Work function and surface energy computed for a set of films with (100) faces

Below are the work function and surface energy of 14 films with (100) faces. They were calculated with SIESTA 5.4.2, using PBE.

```
crystal,crystal structure,film,work function (eV),surface energy (J/m²)
LuZrAu4(100),C2/m,13.3 Å,4.59,1.562
ZrVSi(100),P4/nmm,3.7 Å,3.31,2.511
BaAl4(100),I4/mmm,9.1 Å,3.05,0.852
Nb2As3P(100),C2/m,13.8 Å,4.86,0.956
AlCoAg(100),I4mm,5.8 Å,3.92,1.813
TiSi2(100),Fddd,7.2 Å,3.63,2.179
Al6Cu(100),C2/m,13.3 Å,4.12,1.072
Zn2Al5(100),C2/m,4.7 Å,3.78,0.992
FeNi(100),P4/nmm,6.2 Å,3.79,2.769
PdPtGe2(100),Pmn2_1,5.5 Å,4.40,1.204
Ga2InBi3(100),I-4m2,7.0 Å,3.99,0.331
BaSi(100),Cmcm,10.1 Å,1.24,0.910
TiCoSi(100),Pnma,9.2 Å,4.57,2.808
TiGa3(100),I4/mmm,3.8 Å,3.83,1.414
```

In these results, surface energy and work function did not appear to be related in any clear way. Nb2As3P(100) had the largest work function in the table (4.86 eV), and BaSi(100) had the smallest work function (1.24 eV). The 4 crystals that contain silicon had a mean work function of 3.19 eV, the others one of 4.03 eV.